Calculated maximum zone-centre phonon frequency without LO shift, effective hole mass and effective electron mass of crystals of space group R3m

The table lists the maximum zone-centre phonon frequency without LO shift, effective hole mass and effective electron mass of 16 crystals of space group R3m, all calculated with r2SCAN in VASP 6.6.1.

| crystal | max. phonon at Γ, no LO shift (cm⁻¹) | hole mass (mₑ) | electron mass (mₑ) |
|---|---|---|---|
| MnCdSe2 | 215.4 | 0.253 | 0.091 |
| MgCdS2 | 340.4 | 0.518 | 0.219 |
| Al3In2As3P2 | 435.0 | 0.271 | 0.358 |
| CdPbTeS | 180.8 | 0.458 | 0.195 |
| GaBAsP | 715.6 | 0.220 | 0.310 |
| GeSiC2 | 901.8 | 0.407 | 0.310 |
| AlCdSbSe | 343.2 | 0.209 | 0.120 |
| B2SbAs | 676.2 | 0.210 | 0.296 |
| CdHgS2 | 291.0 | 0.178 | 0.063 |
| GaIn4AsP4 | 360.1 | 0.167 | 0.075 |
| GaInP2 | 357.7 | 0.203 | 0.109 |
| InAlSb2 | 311.4 | 0.121 | 0.060 |
| Al3B2As3P2 | 743.3 | 0.297 | 0.275 |
| Ga2AsP | 357.1 | 0.175 | 0.126 |
| AlGaB2N4 | 1161.9 | 0.637 | 0.414 |
| ZrSiC2 | 778.0 | 0.815 | 0.515 |

There is a tendency for the effective electron mass to be larger in crystals whose maximum zone-centre phonon frequency without LO shift is higher. Compare GaIn4AsP4 with CdPbTeS: a higher maximum zone-centre phonon frequency without LO shift for GaIn4AsP4 (360.1 cm⁻¹ against 180.8 cm⁻¹) comes with a smaller effective electron mass (0.075 mₑ against 0.195 mₑ).

GaInP2 and MgCdS2 also break the trend. The maximum zone-centre phonon frequency without LO shift of GaInP2 is higher (357.7 cm⁻¹ vs. 340.4 cm⁻¹), but its effective electron mass is smaller (0.109 mₑ vs. 0.219 mₑ). Averaged over the 4 crystals that contain boron, the maximum zone-centre phonon frequency without LO shift is 824.2 cm⁻¹. For the remaining crystals it is 406.0 cm⁻¹. The maximum zone-centre phonon frequency without LO shift ranges from 180.8 cm⁻¹ for CdPbTeS to 1161.9 cm⁻¹ for AlGaB2N4. These results say nothing about whether each crystal can be made, and some of the crystals exist only on paper.